# Calculated work function and density of states near the Fermi level of films that contain nitrogen

The table lists the calculated work function and density of states near the Fermi level of 7 films that contain nitrogen. All values were obtained with r2SCAN+SOC in the unnamed plane-wave code. Structural relaxation was carried out with PBEsol before the calculations reported here.

```
crystal        crystal structure    film  work function (eV)  DOS within 0.2 eV of the Fermi level (states/eV per atom)
Zr3Hf2N5(100)               C2/m  13.9 Å               3.939                                                      0.290
Zr2CN(110)                P4/mmm   9.2 Å               2.854                                                      0.185
NbVN2(110)                Cmc2_1   3.9 Å               2.892                                                      0.805
HfN(110)               rock salt  12.7 Å               3.645                                                      0.423
TaNbN2(11-20)              P-6m2   7.4 Å               4.025                                                      0.355
TaNbN(11-20)                P3m1   6.2 Å               3.607                                                      0.638
HfTiN(010)                  Cmmm  15.0 Å               3.621                                                      0.688
```

No clear relation between the work function and the density of states near the Fermi level is apparent in this table. When the crystals are divided according to whether they contain niobium, the mean density of states near the Fermi level is 0.599 states/eV per atom for the 3 that do and 0.396 states/eV per atom for those that do not.